### Gap between filled and empty levels and defect formation energy of point defects in crystals that contain tungsten

The following table gives gap between filled and empty levels and defect formation energy for 10 point defects in crystals that contain tungsten, as calculated by VASP at the r2SCAN+D3(BJ) level.

| crystal | crystal structure | defect | gap between filled and empty levels (eV) | defect formation energy (eV) |
|---|---|---|---|---|
| W2Mo2SeS7 | P3m1 | W vacancy (next to 3 S and 3 Se), cell of 35 atoms | 0.000 | 5.6 |
| W2Mo3Se7S3 | Cm | W vacancy (next to 2 S and 4 Se), cell of 29 atoms | 0.074 | 5.5 |
| WMoSe2S2 | Cm | S vacancy (site 3 of 4), cell of 23 atoms | 0.599 | 3.6 |
| WMo3SeS7 | Cm | S vacancy (site 6 of 7), cell of 23 atoms | 0.389 | 3.6 |
| WS2 | P6_3/mmc | Ar interstitial, cell of 25 atoms | 0.854 | 3.5 |
| WMo3Se8 | P-6m2 | Se vacancy (site 4 of 4), cell of 47 atoms | 0.306 | 3.2 |
| WMoSe3S | P3m1 | Se vacancy (site 2 of 3), cell of 23 atoms | 0.693 | 3.2 |
| W3MoSe5S3 | P3m1 | Se vacancy (site 5 of 5), cell of 35 atoms | 0.453 | 3.0 |
| WMo3S8 | Imm2 | W-on-Mo antisite (site 1 of 2), cell of 24 atoms | 1.013 | 0.2 |
| WMoSeS3 | P3m1 | W-on-Mo antisite (next to 6 S), cell of 36 atoms | 0.826 | 0.2 |

In most cases, the larger the gap between filled and empty levels, the lower the defect formation energy. One exception: gap between filled and empty levels is 0.599 eV for the S vacancy in WMoSe2S2 and 0.306 eV for the Se vacancy in WMo3Se8, while defect formation energy is 3.6 eV for the S vacancy in WMoSe2S2 and 3.2 eV for the Se vacancy in WMo3Se8, so the defect formation energy of the S vacancy in WMoSe2S2 is higher despite its larger gap between filled and empty levels. All defects are neutral, and defect energies are given relative to the pure elements as the source and sink of atoms.